Each row is one of 7 crystals that contain germanium. The columns give effective hole mass, effective electron mass and band gap. Every value was calculated with PBEsol, using FLEUR MaX-R8.1. Structure relaxation used a different method: rev-vdW-DF2.

```
crystal       structure  hole mass (mₑ)  electron mass (mₑ)  band gap (eV)
Ge2SeS           P2_1/m           0.465                0.25            0.9
Ge2Sn2TeSe3          Pm           0.261                0.34            0.4
Sc2GeSb2S7        P-3m1           0.705                0.45            0.6
Ge2Sn2TeS3           Pm           0.992                0.35            0.3
Sc2GeSb2Se7       P-3m1           0.715                0.27            0.3
Ge2Sn2TeSeS2         Pm           0.393                0.48            0.4
Ge2Sn2TeSe2S         Pm           0.272                0.36            0.4
```

No crystal here exceeds Ge2Sn2TeSeS2 in effective electron mass, at 0.48 mₑ. None falls below Ge2SeS, at 0.25 mₑ. Knowing the effective hole mass of a crystal here says little about its effective electron mass. Compare Sc2GeSb2S7 and Sc2GeSb2Se7. Their effective hole masses are 0.705 mₑ and 0.715 mₑ, nearly equal. Their effective electron masses are 0.45 mₑ and 0.27 mₑ, clearly apart.

PBEsol usually underestimates band gaps relative to measurement.